Results for crystals of space group F-43m: volume per atom and density

We calculate volume per atom and density for 10 crystals of space group F-43m with PBEsol, running VASP 6.6.1, and list the results below. Mean atomic mass needs no calculation. The formula fixes it.

| crystal | volume per atom (Å³) | density (g/cm³) | mean atomic mass (u) |
|---|---|---|---|
| BaSrZrVO6 | 12.872 | 5.974 | 46.31 |
| BaNaRePbO6 | 13.822 | 7.806 | 64.97 |
| AlCu2Ag | 13.483 | 8.065 | 65.49 |
| Mg2CdSn | 22.898 | 5.072 | 69.93 |
| TaV4Mo | 14.252 | 9.334 | 80.11 |
| NiCuAgSn | 14.821 | 9.771 | 87.20 |
| HfNi4Sn | 13.158 | 11.189 | 88.66 |
| Zr4CuAuSe8 | 23.296 | 6.401 | 89.80 |
| InCu4Bi | 15.699 | 10.190 | 96.33 |
| Cd2TeSe | 31.167 | 5.746 | 107.85 |

The volume per atom is largest for Cd2TeSe (31.167 Å³) and smallest for BaSrZrVO6 (12.872 Å³). We see a general tendency for a higher mean atomic mass to go with a larger volume per atom. HfNi4Sn and Mg2CdSn do not fit the tendency. With the higher mean atomic mass (88.66 u against 69.93 u), HfNi4Sn still has the smaller volume per atom (13.158 Å³ against 22.898 Å³). A close match in mean atomic mass (88.66 u for HfNi4Sn, 89.80 u for Zr4CuAuSe8) goes with a clear difference in volume per atom (13.158 Å³ against 23.296 Å³).

Calculations of this kind leave open whether every crystal here can be made. Some of them exist only on paper.